**Net spin moment per atom and density of states near the Fermi level across films with (0001) faces**

I ran PBE calculations in SIESTA for 13 films with (0001) faces. The table gives their net spin moment per atom and density of states near the Fermi level. The crystal structures had been relaxed beforehand with PBEsol, a different method from the one used here.

| crystal | crystal structure | film | net moment per atom (μB) | DOS within 0.2 eV of the Fermi level (states/eV per atom) |
|---|---|---|---|---|
| FePdRu6(0001) | – | 8 Å, Pd at the surface | 0.1 | 1.1 |
| Ta5Al6Co9(0001) | – | 10 Å, Al at the surface | 0.1 | 0.7 |
| VAlO3(0001) | R-3 | 4.5 Å | 0.4 | 0.9 |
| Co3W(0001) | P6_3/mmc | 6.1 Å | 0.4 | 1.0 |
| Co2Ru(0001) | – | 12 Å, Ru at the surface | 0.9 | 1.1 |
| CrSn2(0001) | P6_222 | 12.4 Å | 1.0 | 0.7 |
| Fe2O3(0001) | R-3c | 4.4 Å | 1.1 | 1.1 |
| Co2Ir(0001) | – | 12 Å, Ir at the surface | 1.2 | 1.0 |
| Co2Pd(0001) | – | 12 Å, Pd at the surface | 1.2 | 0.9 |
| MnFe2(0001) | P-3m1 | 4.8 Å | 1.5 | 1.0 |
| Mn3Sn(0001) | P6_3/mmc | 8.5 Å | 1.7 | 1.0 |
| Co(0001) | P6_3/mmc | 13.9 Å | 1.7 | 1.0 |
| FeCo2(0001) | P-3m1 | 18.2 Å | 1.9 | 1.1 |

In this set, the density of states near the Fermi level doesn't follow the net spin moment per atom in any clear direction.